For 9 crystals of space group P1, the density, mean nearest-neighbour distance and band gap were calculated with PBE in VASP and collected in the table below. The mean atomic mass was not a calculated result. It followed directly from the chemical formula.

```
crystal      mean atomic mass (u)  density (g/cm³)  mean nearest-neighbour distance (Å)  band gap (eV)
TaNb3P4                      72.9             7.60                               2.5374          0.000
In2CdTe4                    121.8             5.43                               2.8325          0.431
GaIn3Se3S3                   74.7             5.21                               2.5345          0.000
AlGa2InSb4                   96.0             5.04                               2.7143          0.000
YInSiGeO7                    37.9             4.71                               1.7879          3.102
ZrVTeS7                      49.4             4.05                               2.3170          0.000
Al5GaSb2As4                  62.3             4.03                               2.5159          0.862
YScSiGeO7                    31.5             4.03                               1.7812          4.513
Si10GeSnC8                   28.4             3.67                               1.8648          0.000
```

Of the crystals listed, In2CdTe4 had the largest mean nearest-neighbour distance, 2.8325 Å, and YScSiGeO7 had the smallest mean nearest-neighbour distance, 1.7812 Å. Crystals with a higher mean atomic mass tended to have a larger mean nearest-neighbour distance as well. The tendency did not hold for GaIn3Se3S3 and TaNb3P4. With a higher mean atomic mass (74.7 u against 72.9 u), GaIn3Se3S3 nevertheless had the smaller mean nearest-neighbour distance of the two (2.5345 Å against 2.5374 Å).